The volume per atom and minimum direct gap of crystals that contain rubidium

For this report I calculated the volume per atom and minimum direct gap of 10 crystals that contain rubidium, using optB88-vdW in CP2K, and the results are gathered in the table below. The mean atomic mass is not a calculated result. It follows directly from the formula.

| crystal | structure | volume per atom (Å³) | mean atomic mass (u) | minimum direct gap (eV) |
|---|---|---|---|---|
| RbScO2 | R-3m | 14.781 | 40.6 | 3.597 |
| RbNbO3 | Amm2 | 13.948 | 45.3 | 3.041 |
| RbYO2 | R-3m | 17.165 | 51.6 | 3.740 |
| CsRbNaYCl6 | F-43m | 30.262 | 54.3 | 5.086 |
| RbAg2PS4 | I-42m | 23.666 | 57.6 | 1.757 |
| RbLaO2 | R-3m | 19.943 | 64.1 | 3.376 |
| Rb2Sn2O3 | R-3m | 24.111 | 65.2 | 1.179 |
| RbLuO2 | R-3m | 16.353 | 73.1 | 3.483 |
| CsRbHf2Cu2N4 | I-42m | 19.129 | 75.8 | 0.841 |
| RbAuI3 | C2/m | 41.338 | 132.6 | 0.473 |

Start with the extremes. CsRbNaYCl6 has the largest minimum direct gap in the table, at 5.086 eV. RbAuI3 has the smallest, at 0.473 eV. A rough rule holds in this set. A larger minimum direct gap tends to come with a lower mean atomic mass. Treat it as a tendency only. Not every pair follows the trend. For RbLuO2 the minimum direct gap is 3.483 eV and the mean atomic mass is 73.1 u. For RbAg2PS4 they are 1.757 eV and 57.6 u. So RbLuO2 has the larger minimum direct gap, but its mean atomic mass is higher. A further case is CsRbNaYCl6 versus RbScO2. CsRbNaYCl6 has the larger minimum direct gap, 5.086 eV compared with 3.597 eV. Even so, its mean atomic mass is higher. It comes to 54.3 u, while RbScO2 has 40.6 u. Take the series RbScO2 3.597 eV, RbYO2 3.740 eV, RbLaO2 3.376 eV. One element is swapped for the next one down its group. The minimum direct gap changes, but not in one direction. Calculations of this kind do not tell us whether all of these crystals can be made. Some exist only on paper.